### A comparison of minimum direct gaps across crystals of space group C2/m

This section turns to 8 crystals of space group C2/m, whose minimum direct gaps were computed with PBEsol+D3 as implemented in GPAW 26.7.0 and are listed in the table that follows. The calculations start from crystal structures that had already been relaxed with PBE+D3(BJ). The mean atomic mass requires no calculation, since it is fixed by the chemical formula alone.

| crystal | mean atomic mass (u) | minimum direct gap (eV) |
|---|---|---|
| Mg2BrCl3 | 39.14 | 5.03 |
| Ga3SeS2 | 58.71 | 1.12 |
| Mg2SnBr6 | 71.86 | 2.79 |
| InBr3 | 88.63 | 2.41 |
| GaIn2Se3 | 89.38 | 1.00 |
| InSe | 96.90 | 0.92 |
| CdHgBr4 | 105.44 | 2.01 |
| BiSbTeSe2 | 123.26 | 0.22 |

Within this set, Mg2BrCl3 has the largest minimum direct gap, at 5.03 eV, whereas BiSbTeSe2 has the smallest minimum direct gap, at 0.22 eV. The mean atomic mass and the minimum direct gap tend to run in opposite directions here: a higher mean atomic mass usually goes together with a smaller minimum direct gap. InBr3 runs against this tendency: its mean atomic mass of 88.63 u is higher than that of Ga3SeS2 (58.71 u), yet its minimum direct gap, 2.41 eV, is larger than the 1.12 eV found for Ga3SeS2. Averaging the minimum direct gap separately gives 0.82 eV for the 4 crystals that contain selenium and 3.06 eV for the rest of the table.